Comparing crystals that contain niobium by mean nearest-neighbour distances

None of the numbers below were measured. The mean nearest-neighbour distances of these 11 crystals that contain niobium were calculated with PET-OMat-S in UPET 0.3.1. The mean atomic mass is not a calculated result. It follows directly from each crystal's formula.

\begin{tabular}{lrr}
\hline
crystal & mean nearest-neighbour distance (Å) & mean atomic mass (u) \\
\hline
NbC (P6\_3mc) & 2.1301 & 52 \\
TiNbAl2Co8 (P3m1) & 2.4393 & 56 \\
TaNbMo2O8 (P-1) & 2.0243 & 49 \\
TaNbMo2 (C2/m) & 2.7741 & 116 \\
Nb2VRe (P2/m) & 2.7254 & 106 \\
NbRu3 (Cu3Au type) & 2.7581 & 99 \\
NbCr4C5 (R-3m) & 2.0640 & 36 \\
TaNbAgMo3 (Cmm2) & 2.7659 & 112 \\
Ta6NbC7 (Immm) & 2.2314 & 90 \\
ZrHfNbNiSi4 (Pm) & 2.4852 & 67 \\
TaNb2W3 (Amm2) & 2.7682 & 153 \\
\hline
\end{tabular}

Crystals with a larger mean nearest-neighbour distance tend to have a higher mean atomic mass as well, though not in every case. Not every crystal fits. TiNbAl2Co8 has a mean nearest-neighbour distance of 2.4393 Å and Ta6NbC7 one of 2.2314 Å, so the mean nearest-neighbour distance of TiNbAl2Co8 is larger. Yet the mean atomic mass of TiNbAl2Co8 is lower: 56 u against 90 u. A similar mean nearest-neighbour distance does not guarantee a similar mean atomic mass. NbRu3 and TaNb2W3 are close in mean nearest-neighbour distance (2.7581 Å and 2.7682 Å) yet differ clearly in mean atomic mass (99 u and 153 u). Of all the crystals here, TaNbMo2 has the largest mean nearest-neighbour distance (2.7741 Å) and TaNbMo2O8 the smallest (2.0243 Å).